**Defect formation energy, maximum shift of a host atom, outward shift of the neighbours and density of states near the Fermi level for a set of point defects in crystals that contain carbon**

Listed here are 9 point defects in crystals that contain carbon with their defect formation energy, maximum shift of a host atom, outward shift of the neighbours and density of states near the Fermi level, calculated with r2SCAN in the unnamed code.

```
crystal,crystal structure,defect,defect formation energy (eV),max. shift of a host atom (Å),mean outward shift of neighbours (Å),DOS within 0.4 eV of the Fermi level (states/eV per atom)
Nb6BC3,Amm2,"B-on-C antisite (next to 1 C and 8 Nb), cell of 30 atoms",-1.115,0.4,0.0,0.37
Zr5Sn2C3,R-3m,"Zr vacancy (site 2 of 3), cell of 29 atoms",4.538,0.2,0.2,0.32
Ti2C,Fd-3m,"C vacancy, cell of 23 atoms",3.368,0.0,0.0,0.67
HfTi3CN3,R3m,"N vacancy (site 3 of 3), +4.5% biaxial strain in the (0001) plane, cell of 31 atoms",3.218,0.1,0.1,0.37
TaSi4C5,R3m,"Si-on-C antisite (site 5 of 5), cell of 40 atoms",3.874,0.6,0.3,0.21
TaNbC2,P-6m2,"C vacancy (next to 2 Nb and 3 Ta), cell of 47 atoms",1.557,0.1,0.0,0.36
HfTi2CN2,Imm2,"N vacancy (site 2 of 2), cell of 29 atoms",3.014,0.1,0.1,0.33
Si9C,R3m,"Si vacancy (site 6 of 9), cell of 39 atoms",3.245,1.0,-0.3,0.14
Ti2HgC2,P4mm,"C-on-Hg antisite, cell of 40 atoms",2.715,0.4,-0.4,0.32
```

The maximum shift of a host atom tends to fall as the density of states near the Fermi level rises. For the B-on-C antisite in Nb6BC3 and the N vacancy in HfTi2CN2 the order is not as expected. The B-on-C antisite in Nb6BC3 has a higher density of states near the Fermi level (0.37 states/eV per atom against 0.33 states/eV per atom) and a larger maximum shift of a host atom (0.4 Å against 0.1 Å). The maximum shift of a host atom ranges from 0.0 Å for the C vacancy in Ti2C to 1.0 Å for the Si vacancy in Si9C. We consider neutral defects only. The energies assume that atoms are exchanged with the pure elements.